### Volume per atom and band gap of crystals of space group R3m

Calculations with AM05 in SIESTA gave volume per atom and band gap for 9 crystals of space group R3m. The results are listed below. The mean atomic mass comes from the formula, not from the calculations.

| crystal | mean atomic mass (u) | volume per atom (Å³) | band gap (eV) |
|---|---|---|---|
| SrHfO3 | 63 | 13.8 | 3.654 |
| PbTiO3 | 61 | 12.4 | 2.164 |
| Zn3Cd2S5 | 58 | 21.9 | 1.601 |
| ZnSiN2 | 30 | 10.5 | 0.782 |
| AlInAs2 | 73 | 25.9 | 0.580 |
| CdHgS2 | 94 | 25.0 | 0.411 |
| Si6GeSn | 45 | 22.2 | 0.226 |
| Sb3As | 110 | 28.3 | 0.000 |
| Hg2TeSe | 152 | 32.4 | 0.000 |

Crystals with a larger volume per atom mostly have a smaller band gap. SrHfO3 and ZnSiN2 break the trend. The volume per atom is larger for SrHfO3 (13.8 Å³) than for ZnSiN2 (10.5 Å³). The band gap is larger for SrHfO3 (3.654 eV) than for ZnSiN2 (0.782 eV).